# Calculated volume per atom, formation energy and maximum atomic spin moment of crystals that contain molybdenum

Listed are 10 crystals that contain molybdenum and their volume per atom, formation energy and maximum atomic spin moment. The calculations used PBE and were carried out in VASP. The mean atomic mass is not a calculated result. It follows from the chemical formula.

```
crystal    structure  volume per atom (Å³)  formation energy (eV/atom)  max. spin moment of an atom (μB)  mean atomic mass (u)
MnMo4As       P4/mcc                  15.0                        0.08                               0.0                  85.6
Mn6Mo6P7         P-6                  13.2                       -0.51                               2.9                  59.1
Cr2Tl12Mo         Cm                  26.9                        0.32                               3.3                 176.8
MnReMoB2        Pnnm                  10.5                       -0.35                               1.9                  71.7
Fe11Mo6C5       C2/m                  10.6                       -0.02                               1.9                  56.8
V3Ru2MoB       Fd-3m                  13.4                       -0.07                               0.0                  66.0
KTl2MoF6       Fm-3m                  19.5                       -2.20                               2.5                  65.8
FeMo7          Im-3m                  15.3                        0.06                               2.1                  90.9
ZrHf2MoO8       Amm2                  11.0                       -3.00                               1.7                  56.0
Ta2MoN3        P-62m                  11.4                       -0.90                               0.3                  83.3
```

The formation energy ranges from -3.00 eV/atom for ZrHf2MoO8 to 0.32 eV/atom for Cr2Tl12Mo. Crystals with a higher mean atomic mass tend to have a higher formation energy as well. Not every crystal fits. Ta2MoN3 has the higher mean atomic mass (83.3 u, against 56.8 u for Fe11Mo6C5) but the lower formation energy (-0.90 eV/atom, against -0.02 eV/atom). The mean atomic mass of V3Ru2MoB is 66.0 u, close to the 65.8 u of KTl2MoF6. The formation energy, however, is -0.07 eV/atom for V3Ru2MoB and -2.20 eV/atom for KTl2MoF6.